Maximum shift of a host atom and defect formation energy for a set of selenium interstitials

The table lists the maximum shift of a host atom and defect formation energy of 8 selenium interstitials, calculated with SevenNet-l3i5 in SevenNet 0.13.0.

```
crystal     crystal structure                             defect  max. shift of a host atom (Å)  defect formation energy (eV)
Zr2Sn2SeS7                 Cm  Se interstitial, cell of 25 atoms                          1.730                          0.86
Ba3Se2S                 P-6m2  Se interstitial, cell of 37 atoms                          1.319                          0.16
InAgSe2O8                C2/m  Se interstitial, cell of 37 atoms                          1.316                          0.43
Zn5Se2S3                  R3m  Se interstitial, cell of 31 atoms                          1.296                          2.24
Zn3Hg2Se5                Imm2  Se interstitial, cell of 31 atoms                          1.281                          1.38
Zn3Cd2SeS4                R3m  Se interstitial, cell of 41 atoms                          1.244                          1.61
RuTeSe                 Pmn2_1  Se interstitial, cell of 25 atoms                          1.188                          1.72
Bi2SeO2                I4/mmm  Se interstitial, cell of 26 atoms                          1.103                          1.81
```

- A higher defect formation energy usually goes together with a smaller maximum shift of a host atom in this table.
- This does not hold for the Se interstitial in Zn5Se2S3 and the Se interstitial in Zn3Cd2SeS4: the Se interstitial in Zn5Se2S3 has the higher defect formation energy of the two, 2.24 eV compared with 1.61 eV, while its maximum shift of a host atom of 1.296 Å is larger than the 1.244 Å of the Se interstitial in Zn3Cd2SeS4.
- The 4 crystals that contain sulfur have a mean maximum shift of a host atom of 1.397 Å. For the others, the mean is 1.222 Å.

The energies listed are for neutral defects, where atoms are exchanged with the pure elements.